**Point defects in crystals that contain oxygen: maximum gap near the Fermi level and maximum atomic spin moment**

The following table reports calculated maximum gap near the Fermi level and maximum atomic spin moment for 17 point defects in crystals that contain oxygen. The calculations were made with BLYP, and SIESTA was used throughout. All structures used here were first relaxed with r2SCAN.

```
crystal    crystal structure                              defect  max. gap near the Fermi level (eV)  max. spin moment of an atom (μB)
Na2NiO2                 Immm          Ga-doped, cell of 35 atoms                               0.376                               0.4
MgMoO4                  P2/c                             6.25% P                               0.919                               0.7
Li2TaNbO6                 R3          Ni-doped, cell of 40 atoms                               1.235                               1.2
La2O3                  P-3m1          Ge-doped, cell of 30 atoms                               1.244                               0.9
Ba2SrWO6                 R-3  W-on-Ba antisite, cell of 30 atoms                               1.352                               1.4
CaO2                    C2/c                             12.5% Y                               1.476                               0.2
MgZn2O3               P6_3mc        Mg vacancy, cell of 47 atoms                               1.551                               0.5
TiO2                  rutile                            6.25% Br                               2.098                               0.2
CdSiSnO5                C2/c          Ga-doped, cell of 32 atoms                               2.104                               0.2
Lu2TaNbO8                 P2           N-doped, cell of 24 atoms                               2.156                               0.6
NaTi2BiO6                 R3          Sb-doped, cell of 40 atoms                               2.558                               0.2
Ba2ZrO4               I4/mmm          Cs-doped, cell of 35 atoms                               3.136                               0.2
MgScGaO4                 R3m          Li-doped, cell of 28 atoms                               3.328                               0.2
SiGeN2O                   Cc                              25% Ga                               3.340                               0.3
BaSrHf2O6               Cmmm   Sr interstitial, cell of 31 atoms                               3.424                               0.0
LaAsO4                I4_1/a          Sn-doped, cell of 24 atoms                               3.810                               0.1
ZrHfGe2O8                I-4                              25% Ga                               3.936                               0.1
```

As a rule, the maximum atomic spin moment and the maximum gap near the Fermi level move in opposite directions in this table, although individual crystals may depart from this. An exception is found in the W-on-Ba antisite in Ba2SrWO6 and Ga-doped Na2NiO2. The maximum atomic spin moment of the W-on-Ba antisite in Ba2SrWO6 is larger (1.4 μB against 0.4 μB), but its maximum gap near the Fermi level, at 1.352 eV, is larger than that of Ga-doped Na2NiO2, at 0.376 eV. An additional case of this kind is given by N-doped Lu2TaNbO8 and CaO2 with 12.5% Y, for which the larger maximum atomic spin moment belongs to N-doped Lu2TaNbO8 (0.6 μB, compared with 0.2 μB for CaO2 with 12.5% Y), whereas the maximum gap near the Fermi level of N-doped Lu2TaNbO8 is larger (2.156 eV, compared with 1.476 eV). The largest maximum gap near the Fermi level in the table belongs to ZrHfGe2O8 with 25% Ga (3.936 eV). The smallest is that of Ga-doped Na2NiO2 (0.376 eV).